For this report, 11 crystals of space group P2 were studied. Their formation energy, density and volume per atom, as calculated with SevenNet-0+D3(BJ) in SevenNet, are shown in the table. The column with the mean atomic mass follows from the formula alone and is not a calculated result.

| crystal | formation energy (eV/atom) | density (g/cm³) | mean atomic mass (u) | volume per atom (Å³) |
|---|---|---|---|---|
| YScTa2O8 | -3.304 | 6.99 | 51.98 | 12.348 |
| Y2TaNbO8 | -3.263 | 6.47 | 48.30 | 12.404 |
| YScTaNbO8 | -3.207 | 6.00 | 44.64 | 12.345 |
| SiGe3O8 | -1.963 | 5.80 | 31.16 | 8.923 |
| Zr2HfTiO8 | -3.343 | 5.40 | 44.73 | 13.754 |
| Si3GeO8 | -2.452 | 4.88 | 23.74 | 8.082 |
| HfSiO4 | -3.083 | 4.55 | 45.10 | 16.472 |
| SiGeO4 | -2.269 | 3.46 | 27.45 | 13.163 |
| ZrSiO4 | -2.963 | 2.98 | 30.55 | 17.005 |
| TiSiCO6 | -2.244 | 2.51 | 20.44 | 13.530 |
| TiSiO4 | -2.913 | 2.45 | 23.32 | 15.799 |

The formation energy and the mean atomic mass tend to move in opposite directions, so a higher formation energy usually comes with a lower mean atomic mass. SiGe3O8 and TiSiO4 go against this tendency. SiGe3O8 has the higher formation energy of the two (-1.963 eV/atom against -2.913 eV/atom), but its mean atomic mass (31.16 u) is higher than that of TiSiO4 (23.32 u). For TiSiO4 -2.913 eV/atom, ZrSiO4 -2.963 eV/atom, HfSiO4 -3.083 eV/atom, where only one element is replaced by the next one down its group, the formation energy goes down with each step.

Calculations of this kind say nothing about whether all of these crystals can be made, and a few of them are known only on paper.